This table gives calculated lattice parameter a, density of states near the Fermi level and Fermi velocity for 11 crystals with the bcc structure. All values come from LDA calculations that we run in SIESTA 5.4.2.

| crystal | a (Å) | DOS within 0.2 eV of the Fermi level (states/eV per atom) | mean Fermi velocity (×10⁵ m/s) |
|---|---|---|---|
| Cr | 2.793 | 0.68 | 5.61 |
| Zr | 3.490 | 1.54 | 4.48 |
| Ta | 3.251 | 1.26 | 6.40 |
| Mg | 3.496 | 0.40 | 11.75 |
| Ru | 3.008 | 1.85 | 3.85 |
| Al | 3.199 | 0.41 | 16.47 |
| Ag | 3.186 | 0.27 | 14.14 |
| Co | 2.737 | 1.54 | 2.95 |
| Mo | 3.117 | 0.62 | 8.07 |
| Pt | 3.101 | 0.92 | 7.10 |
| Tl | 3.813 | 0.43 | 13.40 |

The Fermi velocity and the density of states near the Fermi level mostly move in opposite directions: a higher Fermi velocity usually comes with a lower density of states near the Fermi level. The trend breaks for Ta and Cr. Although the Fermi velocity of Ta is higher (6.40 ×10⁵ m/s, compared with 5.61 ×10⁵ m/s for Cr), the density of states near the Fermi level of Ta is higher (1.26 states/eV per atom, compared with 0.68 states/eV per atom). Of all the crystals here, Al shows the highest Fermi velocity, at 16.47 ×10⁵ m/s, while Co shows the lowest Fermi velocity, at 2.95 ×10⁵ m/s.